## Point defects in crystals that contain sulfur compared by defect formation energy, density of states near the Fermi level and outward shift of the neighbours

Using the unnamed code and the r2SCAN+rVV10 method, we computed the defect formation energy, density of states near the Fermi level and outward shift of the neighbours for 7 point defects in crystals that contain sulfur, and the table gathers them in one place.

```
crystal	crystal structure	defect	defect formation energy (eV)	DOS within 0.4 eV of the Fermi level (states/eV per atom)	mean outward shift of neighbours (Å)
Co5NiS8	F-43m	Ni-on-S antisite (next to 3 Co and 1 Ni), cell of 28 atoms	3.7	0.72	0.11
TaWSe2S2	P3m1	Se vacancy (next to 3 Ta), cell of 23 atoms	2.4	0.19	0.17
TaS2	R3m	S vacancy (site 2 of 4), cell of 23 atoms	1.2	0.40	0.19
TaWMo2S8	Pmm2	Mo-on-S antisite (next to 2 Mo and 1 W), cell of 24 atoms	4.3	0.23	-0.19
ReMo3TeS7	P3m1	S vacancy (site 6 of 7), cell of 35 atoms	3.3	0.24	0.02
MoSnSe2S2	P3m1	Mo vacancy (site 2 of 2), cell of 35 atoms	4.8	0.31	0.19
TiMoSe2S2	P3m1	Mo-on-Ti antisite, cell of 24 atoms	1.9	0.32	-0.01
```

In this table, the density of states near the Fermi level and the defect formation energy show no clear relation to each other. Of all the crystals in the table, the Mo vacancy in MoSnSe2S2 has the highest defect formation energy, at 4.8 eV, and the S vacancy in TaS2 has the lowest, at 1.2 eV. On average, the defect formation energy is 3.6 eV for the 4 crystals that contain molybdenum and 2.4 eV for the remaining ones.